Using r2SCAN in the unnamed code, we calculated the mean nearest-neighbour distance and net spin moment per atom of 15 films that contain cobalt, and the results are collected in the table below.

| crystal | crystal structure | film | mean nearest-neighbour distance (Å) | net moment per atom (μB) |
|---|---|---|---|---|
| Co2As2O7(110) | C2/m | 14.9 Å | 1.75 | 0.545 |
| CoAs2O6(11-20) | P-31m | 7.2 Å | 1.80 | 0.333 |
| SrCoGe2O6(001) | C2/c | 5.3 Å | 1.82 | 0.300 |
| LiCoF4(010) | P2_1/c | 9.6 Å | 1.86 | 0.667 |
| TiCoO3(0001) | R-3 | 14.0 Å | 1.90 | 0.600 |
| Sr2CoCu2S2O2(100) | I4/mmm | 7.6 Å | 2.21 | 0.317 |
| FeCo8Ni3(10-10) | P-31m | 11.1 Å | 2.40 | 1.666 |
| Mn5Al3Co10Sn2(110) | – | 10 Å, Sn at the surface | 2.42 | 1.231 |
| TaAlCo2(110) | Heusler | 4.2 Å | 2.42 | 0.424 |
| FeCo(110) | CsCl type | 6.0 Å | 2.42 | 2.345 |
| MnAlCo2(110) | – | 10 Å, Al at the surface | 2.43 | 1.289 |
| Co3Ir2(0001) | – | 10 Å, Ir at the surface | 2.45 | 1.236 |
| Al4GaCo5(110) | P4/mmm | 4.0 Å | 2.46 | 0.686 |
| Al5CoRu4(110) | P4/mmm | 4.2 Å | 2.50 | 0.410 |
| Ta5CoMo4(110) | P4/mmm | 6.8 Å | 2.69 | 0.148 |

Plotting the mean nearest-neighbour distance against the net spin moment per atom for these crystals would give a scatter with no clear trend.